**Table of volume per atom and density for crystals of space group P6/mmm**

Each row of the table corresponds to one of 12 crystals of space group P6/mmm and gives its volume per atom and density. The values were calculated with PBE using VASP.

| crystal | volume per atom (Å³) | density (g/cm³) |
|---|---|---|
| K3Te2 | 66.09 | 1.9 |
| K3ScSi | 48.66 | 1.3 |
| Rb3Ru | 42.52 | 3.5 |
| La3Si2O | 35.01 | 3.9 |
| Na3RuOs | 29.74 | 4.0 |
| BeSn2S3 | 26.34 | 3.6 |
| YHf2Ge3 | 21.48 | 8.6 |
| KP5 | 18.93 | 2.8 |
| Ti4C | 16.57 | 4.1 |
| LiRe2 | 14.69 | 14.3 |
| AlCo2 | 11.91 | 6.7 |
| HgH3 | 11.10 | 7.6 |

- Across the table, crystals with a higher density tend to have a smaller volume per atom, although the trend is not strict.
- An example that runs the other way is La3Si2O, whose density of 3.9 g/cm³ is higher than the 2.8 g/cm³ of KP5, while its volume per atom, 35.01 Å³, is larger than the 18.93 Å³ found for KP5.
- Even with more volume per atom, La3Si2O ends up denser than KP5, because its mean atomic mass of 81.48 u exceeds the 32.33 u of KP5 by enough to compensate. Since density is simply mean atomic mass over volume per atom, nothing else is needed to explain this.
- Of all entries, K3Te2 has the largest volume per atom, at 66.09 Å³, while HgH3 has the smallest volume per atom, at 11.10 Å³.